Here you find calculated electron affinity, band gap and mean nearest-neighbour distance for 12 films that contain bromine. The method is PBEsol, and the program is Quantum ESPRESSO 7.5.

\begin{tabular}{lrrrrr}
\hline
crystal & crystal structure & film & electron affinity (eV) & band gap (eV) & mean nearest-neighbour distance (Å) \\
\hline
InBr(010) & Cmcm & 18.1 Å & 3.394 & 0.92 & 2.9832 \\
CsBr(110) & CsCl type & 12.0 Å & 1.263 & 3.98 & 3.6251 \\
Mg3Br4F2(100) & I4/mmm & 11.6 Å & 3.839 & 3.43 & 2.2537 \\
SrBrF(100) & P4/nmm & 6.3 Å & 1.643 & 3.87 & 2.6530 \\
K5Br2Cl3(11-20) & R-3m & 9.0 Å & 1.541 & 4.15 & 3.0598 \\
LiBr(001) & rock salt & 16.2 Å & 1.664 & 4.91 & 2.6462 \\
CsBrF6(11-20) & R-3 & 4.0 Å & 4.441 & 3.70 & 2.0284 \\
KTlBr2(11-20) & P-3m1 & 9.0 Å & 2.373 & 3.18 & 3.1337 \\
SrCaPBr(110) & P4/mmm & 12.3 Å & 2.881 & 0.44 & 2.9229 \\
CsKBr2(11-20) & P-3m1 & 4.7 Å & 1.744 & 4.42 & 3.1608 \\
NaBr(110) & rock salt & 4.2 Å & 2.246 & 3.95 & 2.7879 \\
YTlBr4(010) & Cmmm & 15.7 Å & 3.621 & 2.79 & 2.8347 \\
\hline
\end{tabular}

As a rule, a larger electron affinity comes with a smaller band gap. There may be exceptions. The trend is not strict. For CsBrF6(11-20) the electron affinity is 4.441 eV, for SrCaPBr(110) it is 2.881 eV. So CsBrF6(11-20) has the larger electron affinity. But the band gap of CsBrF6(11-20) (3.70 eV) is larger than that of SrCaPBr(110) (0.44 eV).